Nickel vacancies and their defect formation energy and density of states near the Fermi level

We report the defect formation energy and density of states near the Fermi level of 20 nickel vacancies. The values were obtained from PBEsol calculations in VASP.

| crystal | crystal structure | defect | defect formation energy (eV) | DOS within 0.4 eV of the Fermi level (states/eV per atom) |
|---|---|---|---|---|
| InNi2AuBi | P3m1 | Ni vacancy (next to 3 Au, 2 Bi, 3 In and 3 Ni), cell of 29 atoms | 0.0 | 0.457 |
| Ni2AsP | C2/m | Ni vacancy (next to 2 As, 2 Ni and 4 P), cell of 31 atoms | 1.1 | 0.488 |
| CaNi2 | cubic Laves | Ni vacancy, cell of 23 atoms | 1.2 | 0.784 |
| Mn3AlNi4 | Im-3m | Ni vacancy, cell of 31 atoms | 1.2 | 0.727 |
| NiB | Cmcm | Ni vacancy, cell of 23 atoms | 1.3 | 0.320 |
| Ni3Pd2PtSi3 | Amm2 | Ni vacancy (site 1 of 2), cell of 35 atoms | 1.4 | 0.255 |
| Be3Ni | I4/mmm | Ni vacancy, cell of 35 atoms | 1.4 | 0.258 |
| MnNi9Pt2 | Cmmm | Ni vacancy (site 1 of 4), cell of 23 atoms | 1.6 | 1.364 |
| LuNi2Si2 | I4/mmm | Ni vacancy, −1% biaxial strain in the (001) plane, cell of 24 atoms | 1.6 | 0.583 |
| Al2Ni | CdI2 type | Ni vacancy, cell of 26 atoms | 1.7 | 0.463 |
| AlCoNi | P3m1 | Ni vacancy, cell of 26 atoms | 1.9 | 1.025 |
| Fe7Ni | Cmmm | Ni vacancy, cell of 31 atoms | 1.9 | 1.033 |
| FeNi | Fmmm | Ni vacancy (next to 6 Fe and 6 Ni), cell of 31 atoms | 2.0 | 1.013 |
| NiPdSi2 | Pmn2_1 | Ni vacancy, cell of 31 atoms | 2.1 | 0.287 |
| Y2NiRu3 | R-3m | Ni vacancy, cell of 23 atoms | 2.3 | 0.868 |
| ScNi2 | cubic Laves | Ni vacancy, cell of 23 atoms | 2.3 | 0.808 |
| YNi2B2C | I4/mmm | Ni vacancy, cell of 29 atoms | 2.4 | 0.379 |
| HfAlNi | P-62m | Ni vacancy (9-fold site), cell of 26 atoms | 2.6 | 0.554 |
| CoNi3Si8 | I4/mmm | Ni vacancy (site 1 of 2), cell of 23 atoms | 2.8 | 0.272 |
| NiP3 | Im-3 | Ni vacancy, cell of 31 atoms | 2.9 | 0.368 |

The highest density of states near the Fermi level in the table belongs to the Ni vacancy in MnNi9Pt2, at 1.364 states/eV per atom, and the lowest density of states near the Fermi level to the Ni vacancy in Ni3Pd2PtSi3, at 0.255 states/eV per atom. No consistent trend connects the defect formation energy with the density of states near the Fermi level in this table. Averaged over the 4 crystals that contain silicon, the density of states near the Fermi level is 0.349 states/eV per atom, against 0.682 states/eV per atom for the rest. We consider neutral defects only. Their energies are computed for atoms exchanged with the pure elements.